**Crystals of the CsCl type that contain titanium: calculated density and lattice parameter a**

This table holds the density and lattice parameter a that I calculated for 8 crystals of the CsCl type that contain titanium. The calculations were done with PBE in CP2K 2026.2.

```
crystal  density (g/cm³)  a (Å)
MgTi                3.11   3.38
TiAl                3.84   3.19
TiZn                6.02   3.15
TiGe                6.09   3.20
TiNb                6.68   3.27
TiMo                7.49   3.17
TiRh                8.29   3.11
TiRu                8.45   3.08
```

Crystals with a larger lattice parameter a mostly have a lower density. This does not hold for TiNb and TiAl. Although TiNb has the larger lattice parameter a (3.27 Å against 3.19 Å), its density of 6.68 g/cm³ is higher than that of TiAl, 3.84 g/cm³. The largest value of lattice parameter a in this set, 3.38 Å, is that of MgTi. The smallest, 3.08 Å, is that of TiRu.